## Calculated elastic constant C13, transverse speed of sound and Young's modulus of crystals of space group R3m that contain nitrogen

We have now completed PET-MAD-S 1.6 calculations in UPET 0.3.1 for 20 crystals of space group R3m that contain nitrogen, and the table below gives the resulting elastic constant C13, transverse speed of sound and Young's modulus for each of them.

| crystal | C13 (GPa) | transverse speed of sound (km/s) | Young's modulus (GPa) |
|---|---|---|---|
| Y2ScInN4 | 80.88 | 4.11 | 257.9 |
| Zr4HfCN4 | 130.21 | 4.14 | 346.4 |
| Zr2Si3GeN8 | 137.34 | 4.27 | 246.8 |
| TiMoCN | 205.86 | 4.28 | 334.9 |
| Ga3In2N5 | 85.44 | 3.46 | 200.9 |
| Ga4InAs4N | 35.19 | 2.75 | 105.0 |
| Y2Sc4InN7 | 80.26 | 4.85 | 309.8 |
| BaHfNCl | 17.24 | 2.38 | 105.8 |
| Tl3S3N | 8.74 | 1.01 | 19.4 |
| ZrHfN2 | 133.60 | 2.76 | 169.2 |
| HfVSiN | 143.23 | 3.07 | 209.6 |
| InTlPN | 52.22 | 2.08 | 82.5 |
| Ge2SnN4 | 93.91 | 4.33 | 321.6 |
| ZrMoCN | 182.15 | 3.93 | 313.7 |
| HfNb2V2N5 | 206.70 | 3.41 | 269.2 |
| TiAlN2 | 112.39 | 5.21 | 262.6 |
| ZrGe2N4 | 128.88 | 3.73 | 224.8 |
| CaScAgN2 | 59.18 | 2.71 | 94.8 |
| GaIn4As2N3 | 65.84 | 2.13 | 77.0 |
| YAlGa2N4 | 91.99 | 4.21 | 284.8 |

The highest Young's modulus in the table belongs to Zr4HfCN4 (346.4 GPa), and the lowest to Tl3S3N (19.4 GPa). In most cases, the crystals whose Young's modulus is higher are also those whose transverse speed of sound is higher.

The comparison between Zr4HfCN4 and TiAlN2 runs the other way. Although the Young's modulus of Zr4HfCN4 is higher, at 346.4 GPa against 262.6 GPa, its transverse speed of sound is lower, at 4.14 km/s against 5.21 km/s. For the rest of the table the mean Young's modulus is 190.7 GPa, whereas for the 3 crystals that contain carbon it is 331.7 GPa.